Listed here are 8 crystals that contain boron together with their Poisson's ratio, formation energy, Young's modulus and bulk modulus, each calculated with rVV10 in the unnamed code.

```
crystal,structure,Poisson's ratio,formation energy (eV/atom),Young's modulus (GPa),bulk modulus (GPa)
AgBP2S6,C2,0.3206,-0.20,27,25.02
BP,P-6m2,0.2354,-0.07,108,68.28
BP,P6_3/mmc,0.2273,-0.07,114,69.46
B3P2N,Cmcm,0.2375,-0.34,133,84.16
B2PN,C2/m,0.2340,-0.29,143,89.55
BN,P-6m2,0.2221,-1.32,227,136.02
BN,R3m,0.2208,-1.32,228,136.24
BP,zinc blende,0.1196,-0.43,363,158.87
```

Of the crystals in the table, 4 contain nitrogen. Their mean formation energy is -0.82 eV/atom, while that of the other crystals is -0.19 eV/atom. There is a general tendency for the Young's modulus to be lower in crystals whose formation energy is higher. BP (P6_3/mmc) and AgBP2S6 run against this tendency. BP (P6_3/mmc) has the higher formation energy of the two (-0.07 eV/atom against -0.20 eV/atom), yet its Young's modulus is higher (114 GPa against 27 GPa).